Below are the mean nearest-neighbour distance and surface energy of 13 films with (010) faces, all calculated with PET-MAD-S 1.6 using UPET 0.3.1.

```
crystal	crystal structure	film	mean nearest-neighbour distance (Å)	surface energy (J/m²)
Rb2K3Cl5(010)	C2/m	10.7 Å	3.2296	0.235
CaAg(010)	Cmcm	11.4 Å	2.9899	0.545
Rb2CaHfSe4(010)	C2/m	10.1 Å	2.8214	0.481
TlBiCl4(010)	Cmmm	20.2 Å	2.7943	0.038
LaSi(010)	Pnma	8.0 Å	2.7426	0.993
LiAg3Br4(010)	C2/m	8.2 Å	2.5810	0.199
BaF2(010)	Pnma	8.2 Å	2.5487	0.581
CoTe2(010)	Pnnm	15.5 Å	2.5261	0.368
TiSi2(010)	Fddd	8.2 Å	2.4909	2.036
TiNbSi4(010)	Amm2	7.1 Å	2.4645	2.157
Mg5Se2S3(010)	Cm	6.1 Å	2.4152	0.649
Hf2TiC3(010)	Cmmm	20.3 Å	2.2226	1.970
YScN2(010)	C2/m	8.3 Å	2.1869	2.540
```

At the top of the mean nearest-neighbour distance range is Rb2K3Cl5(010) with 3.2296 Å, and at the bottom is YScN2(010) with 2.1869 Å. Where the mean nearest-neighbour distance is larger, the surface energy is mostly lower. CaAg(010) does not follow this: its mean nearest-neighbour distance is larger than that of LiAg3Br4(010) (2.9899 Å against 2.5810 Å), yet its surface energy is higher (0.545 J/m² against 0.199 J/m²). A pair with almost equal mean nearest-neighbour distance is CoTe2(010) and TiSi2(010), at 2.5261 Å and 2.4909 Å. Their surface energy differs clearly, at 0.368 J/m² and 2.036 J/m².